For 13 crystals that contain hafnium, the table gives the minimum direct gap, formation energy and density as calculated with vdW-DF-cx in SIESTA 5.4.2. We obtain the mean atomic mass from the formula alone, not from the calculations. We cannot tell from such calculations whether every crystal here can be made. A few of them exist only on paper.

```
crystal,structure,minimum direct gap (eV),formation energy (eV/atom),mean atomic mass (u),density (g/cm³)
HfPbN2,P4/nmm,0.7,-1.07,103,10.668
HfPbO3,cubic perovskite,2.4,-2.76,87,10.234
HfPbO3,P4mm,2.5,-2.77,87,10.146
Ba2HfPbO6,P4/mmm,1.3,-2.79,76,8.244
BaSrHf2O6,Amm2,3.8,-3.75,68,7.938
NaLaHf2O6,Amm2,3.7,-3.55,61,7.488
ZrHfO4,Cmmm,3.5,-3.66,56,7.295
ZrHfO4,P2_1/c,3.6,-3.66,56,7.295
HfSiC2,P6_3mc,1.0,-0.07,58,7.242
HfSiC2,R3m,1.2,-0.07,58,7.230
HfBN2Cl,I-4m2,3.1,-1.46,51,6.259
HfZn4Si2GeN8,P1,2.9,-0.97,43,6.179
Na2HfSnO4,Cm,0.5,-2.07,51,5.375
```

The density is highest for HfPbN2 and lowest for Na2HfSnO4: 10.668 g/cm³ against 5.375 g/cm³. On the whole, the crystals with the higher density also have the higher mean atomic mass.

The tendency fails for ZrHfO4 (Cmmm) against HfSiC2 (R3m): the density of ZrHfO4 (Cmmm) is higher (7.295 g/cm³ versus 7.230 g/cm³), and still its mean atomic mass is lower (56 u versus 58 u). If we take the 4 crystals that contain lead, their density averages 9.823 g/cm³. The rest average 6.922 g/cm³.